# A table of crystals that contain aluminium with their minimum direct gaps

Calculations with PBE in SIESTA supply the minimum direct gaps of 12 crystals that contain aluminium, and these values make up the table below. The mean atomic mass in the table is not a result of the calculations. It follows directly from the chemical formula.

```
crystal	structure	mean atomic mass (u)	minimum direct gap (eV)
AlGa3InAs5	Cm	73	0.3
AlB2SbP2	P3m1	39	0.6
AlGaCd3SnO8	Cm	49	0.6
Al3GaIn4S12	R3	50	1.1
Y3Al2InN6	P3m1	43	1.3
AlGa3Cu4O8	P-3m1	39	1.6
Ca2NbAlO6	P4/mmm	30	1.7
Al3In2BN6	Cm	34	1.8
KYTaAlO6	P4mm	43	2.3
SrZrAl2O6	R32	33	3.5
MgHfAl2O6	R32	35	3.8
AlPO4	P2_1	20	5.6
```

The minimum direct gap ranges from 0.3 eV for AlGa3InAs5 to 5.6 eV for AlPO4. The minimum direct gap and the mean atomic mass tend to move in opposite directions: where the minimum direct gap is larger, the mean atomic mass is mostly lower. Consider, as a counterexample, MgHfAl2O6 and Ca2NbAlO6. The minimum direct gap is 3.8 eV for MgHfAl2O6 and 1.7 eV for Ca2NbAlO6, whereas the mean atomic mass is 35 u and 30 u, so the mean atomic mass of MgHfAl2O6 is higher despite its larger minimum direct gap. A further exception should be recorded. Of Y3Al2InN6 and AlB2SbP2, it is Y3Al2InN6 that has the larger minimum direct gap (1.3 eV, compared with 0.6 eV for AlB2SbP2). Nevertheless, its mean atomic mass is higher, with 43 u for Y3Al2InN6 and 39 u for AlB2SbP2. For the 7 crystals that contain oxygen, the mean minimum direct gap amounts to 2.7 eV, compared with 1.0 eV for the remainder of the table.